The table below summarises the bulk modulus, transverse speed of sound and Poisson's ratio of 17 crystals that contain tantalum. All values were obtained from PBEsol calculations performed in the unnamed plane-wave code.

```json
[
  {"crystal": "TaNbRu3W", "structure": "P4mm", "bulk modulus (GPa)": 258.62, "transverse speed of sound (km/s)": 2.25, "Poisson's ratio": 0.376},
  {"crystal": "TaW2Mo", "structure": "P4/mmm", "bulk modulus (GPa)": 283.86, "transverse speed of sound (km/s)": 2.76, "Poisson's ratio": 0.305},
  {"crystal": "ScTaO4", "structure": "Pnc2", "bulk modulus (GPa)": 181.13, "transverse speed of sound (km/s)": 3.27, "Poisson's ratio": 0.319},
  {"crystal": "TaAlO4", "structure": "Pnc2", "bulk modulus (GPa)": 212.30, "transverse speed of sound (km/s)": 3.51, "Poisson's ratio": 0.310},
  {"crystal": "TaC", "structure": "zinc blende", "bulk modulus (GPa)": 237.65, "transverse speed of sound (km/s)": 2.66, "Poisson's ratio": 0.345},
  {"crystal": "Ta2Al3Co", "structure": "R-3m", "bulk modulus (GPa)": 184.32, "transverse speed of sound (km/s)": 3.51, "Poisson's ratio": 0.235},
  {"crystal": "Ta2NbP3", "structure": "P-3m1", "bulk modulus (GPa)": 193.11, "transverse speed of sound (km/s)": 2.97, "Poisson's ratio": 0.308},
  {"crystal": "TaW2Mo", "structure": "Heusler", "bulk modulus (GPa)": 283.93, "transverse speed of sound (km/s)": 2.69, "Poisson's ratio": 0.313},
  {"crystal": "TiTaCu2", "structure": "Pmmm", "bulk modulus (GPa)": 167.20, "transverse speed of sound (km/s)": 2.31, "Poisson's ratio": 0.350},
  {"crystal": "ZrTaCN", "structure": "P4/mmm", "bulk modulus (GPa)": 297.02, "transverse speed of sound (km/s)": 4.23, "Poisson's ratio": 0.232},
  {"crystal": "Ta2Nb2VN5", "structure": "P-6m2", "bulk modulus (GPa)": 346.02, "transverse speed of sound (km/s)": 4.70, "Poisson's ratio": 0.218},
  {"crystal": "TaB2", "structure": "I4_1/amd", "bulk modulus (GPa)": 321.34, "transverse speed of sound (km/s)": 4.18, "Poisson's ratio": 0.224},
  {"crystal": "Ta4NbMo", "structure": "C2/m", "bulk modulus (GPa)": 212.50, "transverse speed of sound (km/s)": 2.08, "Poisson's ratio": 0.364},
  {"crystal": "TaWSiC", "structure": "Pmm2", "bulk modulus (GPa)": 246.36, "transverse speed of sound (km/s)": 2.78, "Poisson's ratio": 0.325},
  {"crystal": "TiTa2VC4", "structure": "P4/mmm", "bulk modulus (GPa)": 319.22, "transverse speed of sound (km/s)": 4.73, "Poisson's ratio": 0.208},
  {"crystal": "ZrTaNb2N4", "structure": "P3m1", "bulk modulus (GPa)": 324.89, "transverse speed of sound (km/s)": 4.49, "Poisson's ratio": 0.244},
  {"crystal": "HfTaNbRu3", "structure": "P4mm", "bulk modulus (GPa)": 240.68, "transverse speed of sound (km/s)": 2.46, "Poisson's ratio": 0.350}
]
```

A higher Poisson's ratio is, for the most part, accompanied by a lower transverse speed of sound. One exception is ScTaO4 relative to TaW2Mo (P4/mmm). The Poisson's ratio is 0.319 for ScTaO4 and 0.305 for TaW2Mo (P4/mmm), but the transverse speed of sound of ScTaO4, 3.27 km/s, is higher than the 2.76 km/s of TaW2Mo (P4/mmm). The highest Poisson's ratio in the table belongs to TaNbRu3W (0.376), and the lowest to TiTa2VC4 (0.208). Among the 3 crystals that contain nitrogen, the mean Poisson's ratio is 0.231. The remaining crystals have a mean of 0.309.